### Calculated Young's modulus and Poisson's ratio for crystals with the Heusler structure that contain rhodium

The 10 crystals with the Heusler structure that contain rhodium in this table are compared by Young's modulus and Poisson's ratio. The calculations used PBEsol and were run in VASP.

```
crystal	Young's modulus (GPa)	Poisson's ratio
Ga2RhRu	274.15	0.2950
LiAl2Rh	166.06	0.2853
MnFeRh2	245.75	0.2952
Al2RhRu	319.97	0.2561
LuMnRh2	156.00	0.3375
LiZn2Rh	108.25	0.3483
LiIn2Rh	112.09	0.3224
LiSc2Rh	89.03	0.3401
MnRh2Si	111.91	0.4215
LiGa2Rh	113.69	0.3458
```

No crystal in the table exceeds the Young's modulus of Al2RhRu, which is 319.97 GPa, and none falls below that of LiSc2Rh, which is 89.03 GPa. As a rule, a higher Poisson's ratio goes with a lower Young's modulus, though not in every case. Compare MnRh2Si (Poisson's ratio 0.4215, Young's modulus 111.91 GPa) with LiSc2Rh (Poisson's ratio 0.3401, Young's modulus 89.03 GPa). The Poisson's ratio is higher for MnRh2Si, but the Young's modulus is higher, contrary to the tendency.